Listed are 14 crystals that contain aluminium with their band gaps, as calculated with HSE03 in the unnamed code. Before these calculations, the structures were relaxed with PBE. Mean atomic mass is fixed by the formula and needs no calculation.

```
crystal            band gap (eV)  mean atomic mass (u)
AlB2N3 (R3)                  6.0                  15.1
Sc2AlGaO6 (R3)               6.0                  28.3
LaSc2AlO6 (R3)               5.6                  35.2
YAl6InO12 (P1)               4.9                  27.9
ScAlGa2N4 (P-42m)            3.4                  33.4
YAl3Ga2N6 (P3m1)             3.2                  32.8
ScAlB2N4 (P-42m)             3.2                  18.7
AlCuF4 (Cmmm)                2.8                  27.8
Sc4AlInN6 (C2)               2.0                  33.8
Y2ScAlN4 (P-42m)             1.7                  38.2
Sc3AlGaN5 (R3m)              1.6                  30.2
YAlIn2N4 (I4/mmm)            0.9                  50.2
AlRuBi2O6 (I4/m)             0.0                  64.2
ZnAl2PbO6 (P-6m2)            0.0                  42.3
```

The mean atomic mass of Sc2AlGaO6 (28.3 u) is close to that of AlCuF4 (27.8 u), while the band gap is 6.0 eV and 2.8 eV respectively. The band gap broadly runs against the mean atomic mass: crystals whose mean atomic mass is higher mostly have a smaller band gap. LaSc2AlO6 departs from this: its mean atomic mass is higher than that of AlCuF4 (35.2 u against 27.8 u), yet its band gap is larger (5.6 eV against 2.8 eV).